**A table of films with (110) faces: density of states near the Fermi level and work function**

Here are 6 films with (110) faces, each with its density of states near the Fermi level and work function as calculated using PBEsol in VASP 6.6.1. The crystal structures had already been relaxed with PBE before these calculations were made.

| crystal | crystal structure | film | DOS within 0.2 eV of the Fermi level (states/eV per atom) | work function (eV) |
|---|---|---|---|---|
| NiPdSiGe(110) | Pmm2 | 4.7 Å | 0.337 | 4.77 |
| TiC(110) | rock salt | 10.7 Å | 0.355 | 4.11 |
| NbAlRu2(110) | Heusler | 8.7 Å | 0.591 | 4.58 |
| LaPtGe(110) | I4_1md | 6.1 Å | 0.719 | 3.59 |
| W2Mo(110) | C2/m | 9.0 Å | 0.820 | 4.05 |
| FeRh(110) | CsCl type | 8.5 Å | 0.859 | 4.90 |

Plotting the density of states near the Fermi level against the work function for these crystals would give a scatter with no clear trend. FeRh(110) has the highest density of states near the Fermi level in the table, 0.859 states/eV per atom, and NiPdSiGe(110) the lowest density of states near the Fermi level, 0.337 states/eV per atom.